**Crystals of space group Fm-3m that contain oxygen compared by refractive index, Debye temperature and lattice parameter a**

Below are 8 crystals of space group Fm-3m that contain oxygen with their refractive index, Debye temperature and lattice parameter a. The values come from LDA calculations in VASP 6.6.1.

| crystal | long-wavelength refractive index | elastic Debye temperature (K) | a (Å) |
|---|---|---|---|
| SrTi2PbO6 | 2.738 | 592.8 | 7.752 |
| BaSrTi2O6 | 2.566 | 671.3 | 7.818 |
| SrZr2PbO6 | 2.405 | 505.0 | 8.217 |
| Ba2ZrTiO6 | 2.385 | 585.5 | 8.104 |
| SrHf2PbO6 | 2.361 | 466.1 | 8.143 |
| Ba2TiSnO6 | 2.296 | 563.0 | 8.049 |
| Ba2ZrPbO6 | 2.256 | 450.2 | 8.381 |
| Ba2ZrSnO6 | 2.149 | 527.0 | 8.255 |

The extremes of Debye temperature are BaSrTi2O6 with 671.3 K and Ba2ZrPbO6 with 450.2 K. The lattice parameter a tends to fall as the Debye temperature rises. Ba2ZrSnO6 and SrHf2PbO6 go against this: Ba2ZrSnO6 has the higher Debye temperature (527.0 K against 466.1 K), yet its lattice parameter a is larger (8.255 Å against 8.143 Å).